### Crystals with the half-Heusler structure: density, Fermi velocity and mean nearest-neighbour distance

For 9 crystals with the half-Heusler structure, the table gives the density, Fermi velocity and mean nearest-neighbour distance as calculated with LAK in VASP.

| crystal | density (g/cm³) | mean Fermi velocity (×10⁵ m/s) | mean nearest-neighbour distance (Å) |
|---|---|---|---|
| VNiSi | 5.49 | 1.63 | 2.38 |
| TiNiSb | 7.07 | 2.81 | 2.59 |
| MgAuN | 8.88 | 2.91 | 2.43 |
| AlCoCu | 5.79 | 3.07 | 2.41 |
| TiCuMo | 6.06 | 3.15 | 2.64 |
| MgNiSb | 5.98 | 6.75 | 2.64 |
| ZnAuAs | 9.13 | 7.76 | 2.71 |
| MgPdSb | 6.43 | 8.22 | 2.77 |
| MgPtSb | 8.88 | 8.41 | 2.75 |

- In most cases, a crystal with a higher Fermi velocity also has a larger mean nearest-neighbour distance.
- The tendency does not hold for AlCoCu and TiNiSb: AlCoCu has the higher Fermi velocity, 3.07 ×10⁵ m/s against 2.81 ×10⁵ m/s, but a smaller mean nearest-neighbour distance, 2.41 Å against 2.59 Å.
- MgPtSb has the highest Fermi velocity in the table, 8.41 ×10⁵ m/s, and VNiSi the lowest, 1.63 ×10⁵ m/s.
- A mean Fermi velocity of 6.57 ×10⁵ m/s is found for the 4 crystals that contain magnesium, and one of 3.68 ×10⁵ m/s for the others.
- For MgNiSb 6.75 ×10⁵ m/s, MgPdSb 8.22 ×10⁵ m/s, MgPtSb 8.41 ×10⁵ m/s, where a single element moves down its group, the Fermi velocity rises every time.